Films that contain hydrogen: minimum direct gap and electron affinity

Values: minimum direct gap and electron affinity of 6 films that contain hydrogen, obtained from HSE06 calculations run in VASP. The crystal structures were relaxed beforehand with r2SCAN.

| crystal | crystal structure | film | minimum direct gap (eV) | electron affinity (eV) |
|---|---|---|---|---|
| SrAlSnH(11-20) | P3m1 | 8.9 Å | 0.943 | 3.3 |
| PbHBrO(100) | Pnma | 3.6 Å | 3.841 | 3.0 |
| SrGaSiH(11-20) | P3m1 | 4.2 Å | 1.624 | 2.9 |
| Cs2PtH3F3(110) | Fmm2 | 12.4 Å | 3.894 | 2.4 |
| MgH2(001) | rutile | 13.5 Å | 4.912 | 1.7 |
| NaH(110) | rock salt | 6.8 Å | 4.357 | 1.1 |

Of all entries, SrAlSnH(11-20) has the largest electron affinity, at 3.3 eV, while NaH(110) has the smallest, at 1.1 eV. Crystals with a larger minimum direct gap mostly have a smaller electron affinity. PbHBrO(100) goes against this: its minimum direct gap is larger than that of SrGaSiH(11-20) (3.841 eV against 1.624 eV), yet its electron affinity is larger (3.0 eV against 2.9 eV).